Results for crystals of space group Cm: density, mean nearest-neighbour distance and density of states near the Fermi level

This entry gives the calculated density, mean nearest-neighbour distance and density of states near the Fermi level for 12 crystals of space group Cm, obtained with PBE+D3(BJ) in VASP.

| crystal | density (g/cm³) | mean nearest-neighbour distance (Å) | DOS within 0.2 eV of the Fermi level (states/eV per atom) |
|---|---|---|---|
| Ga2Sb2Te5Se | 6.543 | 2.804 | 0.358 |
| ZrMoTe2Se2 | 6.920 | 2.657 | 0.530 |
| TaSbSe4 | 7.084 | 2.614 | 0.338 |
| PdPt3Te4 | 11.225 | 2.604 | 0.511 |
| VSn2Se5S | 5.601 | 2.500 | 0.307 |
| TaMoAs2Cl2 | 7.431 | 2.476 | 0.489 |
| Ta2WS6 | 7.506 | 2.427 | 0.531 |
| ReMo2S6 | 6.195 | 2.388 | 0.486 |
| Ti2As3P2Br3 | 4.722 | 2.377 | 0.499 |
| TiPdMoS6 | 4.670 | 2.377 | 0.206 |
| Ti2As3P2Cl3 | 3.954 | 2.317 | 0.548 |
| InBPN | 4.411 | 1.700 | 0.332 |

Crystals with a larger mean nearest-neighbour distance tend to have a higher density as well, though not in every case. Ga2Sb2Te5Se runs against this trend. Its mean nearest-neighbour distance is larger than that of Ta2WS6 (2.804 Å against 2.427 Å), yet its density is lower (6.543 g/cm³ against 7.506 g/cm³). The mean nearest-neighbour distance hardly differs between TaSbSe4 and PdPt3Te4, at 2.614 Å and 2.604 Å, while the density differs clearly, at 7.084 g/cm³ and 11.225 g/cm³.